## Computed mean nearest-neighbour distance, density and band gap of crystals that contain zinc

The mean nearest-neighbour distance, density and band gap in the following table were computed in SIESTA 5.4.2 with vdW-DF2, for 11 crystals that contain zinc.

```
crystal    structure  mean nearest-neighbour distance (Å)  density (g/cm³)  band gap (eV)
Zn2P2O7         C2/m                                 1.66              4.0          3.460
ZnBe3O4         Amm2                                 1.70              3.6          3.746
ZnSiO3          C2/m                                 1.80              4.5          2.511
Zn2As2O7        C2/m                                 1.82              4.5          1.222
Mg2Zn3O5         R3m                                 2.02              4.2          1.487
Ca2ZnCdO4      P-42m                                 2.15              4.0          1.472
Ca3ZnO4        P-43m                                 2.17              3.0          2.358
Ti4ZnSiC2      P-6m2                                 2.32              4.5          0.000
Ti4ZnGeC2      P-6m2                                 2.34              5.0          0.000
Ti4ZnGaC2      P-6m2                                 2.34              5.0          0.000
Li3Zn          Fm-3m                                 2.74              2.2          0.000
```

Looking down the columns, the crystals with the larger mean nearest-neighbour distance usually have the smaller band gap. This does not hold for Ca3ZnO4 and Zn2As2O7. Although Ca3ZnO4 has a larger mean nearest-neighbour distance, 2.17 Å against 1.82 Å, its band gap of 2.358 eV is larger than the 1.222 eV of Zn2As2O7. On average, the band gap is 2.322 eV for the 7 crystals that contain oxygen and 0.000 eV for the remaining ones.